### Summary of band gap, surface energy and ionisation energy for films with (010) faces that contain phosphorus

For 15 films with (010) faces that contain phosphorus, the band gap, surface energy and ionisation energy were calculated with PBEsol, using VASP 6.6.1. The results are given in the table below.

| crystal | crystal structure | film | band gap (eV) | surface energy (J/m²) | ionisation energy (eV) |
|---|---|---|---|---|---|
| GaPN2O(010) | Cm | 13.2 Å | 2.9 | 2.135 | 7.21 |
| Al2PN(010) | Cm | 15.6 Å | 2.2 | 1.046 | 5.50 |
| Al4AsP3(010) | Cm | 5.9 Å | 0.3 | 0.993 | 5.53 |
| Al2Ga3AsP4(010) | Cm | 5.8 Å | 0.3 | 0.933 | 5.44 |
| Al5InAs3P3(010) | Cm | 6.0 Å | 0.4 | 0.896 | 5.49 |
| Al3Ga2As3P2(010) | Cm | 7.9 Å | 1.1 | 0.807 | 5.38 |
| AlIn2P3(010) | Imm2 | 6.1 Å | 0.6 | 0.784 | 5.25 |
| Ga6As5P(010) | Cm | 6.0 Å | 0.2 | 0.748 | 5.09 |
| MgSiP2(010) | Pna2_1 | 4.0 Å | 1.7 | 0.716 | 5.95 |
| Al5As4P(010) | Cm | 4.0 Å | 1.9 | 0.692 | 5.72 |
| Ga4SbAsP2(010) | Cm | 8.0 Å | 0.9 | 0.664 | 5.02 |
| Ga3SbAsP(010) | Imm2 | 8.1 Å | 0.6 | 0.635 | 4.66 |
| AlGa2In3As3P3(010) | Cm | 6.1 Å | 0.4 | 0.625 | 5.25 |
| Ga5SbAs2P2(010) | Cm | 4.0 Å | 1.5 | 0.560 | 5.25 |
| Ga3InSb2AsP(010) | Cm | 4.2 Å | 1.3 | 0.463 | 5.07 |

The surface energy ranges from 0.463 J/m² for Ga3InSb2AsP(010) to 2.135 J/m² for GaPN2O(010). In most cases, a higher ionisation energy goes together with a higher surface energy. One exception: MgSiP2(010) has a higher ionisation energy than Al2Ga3AsP4(010) (5.95 eV against 5.44 eV), while the surface energy of MgSiP2(010) is lower (0.716 J/m² against 0.933 J/m²). Taking the 11 crystals that contain arsenic as one group, their mean surface energy is 0.729 J/m². The remaining crystals have a mean of 1.170 J/m².